The table lists 11 crystals of four elements with their volume per atom, maximum atomic spin moment and band gap on the k-point mesh, calculated with PBE+U in VASP. A gap below 0.1 eV counts as zero. The mean atomic mass requires no calculation beyond the formula.

| crystal | structure | mean atomic mass (u) | volume per atom (Å³) | max. spin moment of an atom (μB) | gap on the k-point mesh (eV) |
|---|---|---|---|---|---|
| NbV3Cu2O8 | R-3m | 35.8 | 11.6 | 1.9 | 0.60 |
| Ni3SnTeO8 | Fdd2 | 42.3 | 12.1 | 1.8 | 0.77 |
| LiVPd2O4 | P4/nmm | 41.8 | 12.5 | 1.9 | 1.07 |
| Mg2CrPO6 | Cmcm | 22.8 | 12.6 | 2.9 | 1.18 |
| CoTeO2F2 | C2/c | 42.8 | 13.0 | 2.8 | 2.18 |
| K2MgMnF6 | P4/mmm | 27.1 | 14.4 | 4.7 | 4.19 |
| Eu2Ni6PtP4 | Pmn2_1 | 75.0 | 14.6 | 6.7 | 0.00 |
| Ba2Al3NiO8 | P2_1 | 38.7 | 15.5 | 2.1 | 2.14 |
| CsCoP3O9 | P1 | 30.6 | 16.9 | 2.8 | 3.33 |
| Na3Tl3FeO4 | P6_3mc | 72.9 | 18.5 | 4.1 | 0.00 |
| BaNa2V4O12 | P4/mmm | 30.5 | 19.8 | 0.0 | 2.80 |

Maximum atomic spin moment: maximum for Eu2Ni6PtP4 (6.7 μB), minimum for BaNa2V4O12 (0.0 μB). In this set, the maximum atomic spin moment and the volume per atom appear unrelated.